**Crystals of space group P3m1 and their densities of states near the Fermi level**

This table covers densities of states near the Fermi level for 10 crystals of space group P3m1. The numbers come from calculations. They were run in Quantum ESPRESSO 7.5 with r2SCAN. The crystal structures were relaxed beforehand with PBEsol. The mean atomic mass is known from the formula alone. The calculations do not produce it.

\begin{tabular}{lrr}
\hline
crystal & mean atomic mass (u) & DOS within 0.2 eV of the Fermi level (states/eV per atom) \\
\hline
MnMoH & 50.63 & 0.692 \\
TiTa & 114.41 & 1.302 \\
TiVCN & 31.21 & 0.411 \\
Co7Rh3 & 72.13 & 0.840 \\
TiNbCN & 41.70 & 0.638 \\
Ta4WCN4 & 97.57 & 0.211 \\
TiTaCN & 63.71 & 0.658 \\
CoNiIrSi6 & 53.15 & 0.229 \\
TaNb2CN2 & 67.80 & 0.383 \\
AlCo3Cu4 & 57.25 & 0.447 \\
\hline
\end{tabular}

Among these crystals, TiTa has the highest density of states near the Fermi level. Ta4WCN4 has the lowest one. Sort the crystals by mean atomic mass. The density of states near the Fermi level then shows no clear order.